# Calculated band gap, effective electron mass and effective hole mass of crystals that contain gallium

We calculated the band gap, effective electron mass and effective hole mass for 10 crystals that contain gallium and collected the results in the table below. The method was LDA, and the program was SIESTA. We did not relax the structures in this step. They had already been relaxed with PBEsol.

```
crystal	band gap (eV)	electron mass (mₑ)	hole mass (mₑ)
ScGaCu2O4 (P-31m)	1.68	0.60	2.2
ScAlGa2N4 (P-42m)	2.65	0.28	1.6
GaAlN2 (Cm)	3.09	0.26	0.6
Sc2AlGa3PN5 (P3)	2.23	0.86	0.6
Al3Ga3In2N8 (Pm)	1.61	0.19	0.5
YScGaN3 (Imm2)	0.81	0.34	0.5
Y2Al4GaInN8 (C2/m)	0.72	0.21	0.5
Ga2CdSe4 (I-4)	1.34	0.13	0.3
AlGaIn4P6 (P3m1)	0.61	0.11	0.2
Al2GaBAs4 (P-42m)	0.65	0.23	0.2
```

The band gap was largest for GaAlN2 at 3.09 eV and smallest for AlGaIn4P6 at 0.61 eV. Next we compared the band gap with the effective hole mass. Crystals with a larger band gap mostly had a larger effective hole mass as well, though not in every case. The trend did not hold for every pair. GaAlN2 had the larger band gap (3.09 eV against 1.68 eV), yet its effective hole mass (0.6 mₑ) was smaller than that of ScGaCu2O4 (2.2 mₑ). A second case that broke the pattern involved Ga2CdSe4 and Y2Al4GaInN8. For Ga2CdSe4 we obtained a band gap of 1.34 eV and an effective hole mass of 0.3 mₑ, and for Y2Al4GaInN8 a band gap of 0.72 eV and an effective hole mass of 0.5 mₑ. So Ga2CdSe4 had the larger band gap, but its effective hole mass was smaller. We split the table into two groups. The 3 crystals that contain indium had a mean band gap of 0.98 eV, and the rest had a mean of 1.78 eV. Whether all of these crystals can be made was not something these calculations revealed. Some of them are found only on paper.